## Distance to the site's neighbours and change in volume per atom of point defects in crystals that contain barium

Below are distance to the site's neighbours and change in volume per atom for 7 point defects in crystals that contain barium. Every value is a calculated result. The calculations used PET-OMAD-S+D3(BJ) and were run in UPET 0.3.1.

\begin{tabular}{lrrrr}
\hline
crystal & crystal structure & defect & mean distance to neighbours (Å) & change in volume (\%) \\
\hline
Ba2ScNbO6 & Fm-3m & 8.33\% Cl & 2.3725 & 5.61 \\
Ba2ZrTiO6 & Fm-3m & Sc-doped, cell of 40 atoms & 2.0506 & 1.65 \\
Ba2TiSnO6 & Amm2 & Zr-doped, cell of 40 atoms & 2.0629 & 1.49 \\
BaSrZr2O6 & Imm2 & 8.33\% F & 2.1878 & 0.86 \\
BaSrO2 & C2/m & 11.1\% La, −3.6\% biaxial strain in the (11-20) plane & 2.5167 & 0.09 \\
Ba3AlAs3 & Cmce & Sr-doped, cell of 28 atoms & 3.3002 & -0.94 \\
Ba2HfPbO6 & P4/mmm & Ni-doped, cell of 40 atoms & 1.9403 & -3.74 \\
\hline
\end{tabular}

In this table, the distance to the site's neighbours and the change in volume per atom show no clear relation. Of all crystals in the table, Ba2ScNbO6 with 8.33% Cl has the largest change in volume per atom, with 5.61 %. Ni-doped Ba2HfPbO6 has the smallest, with -3.74 %.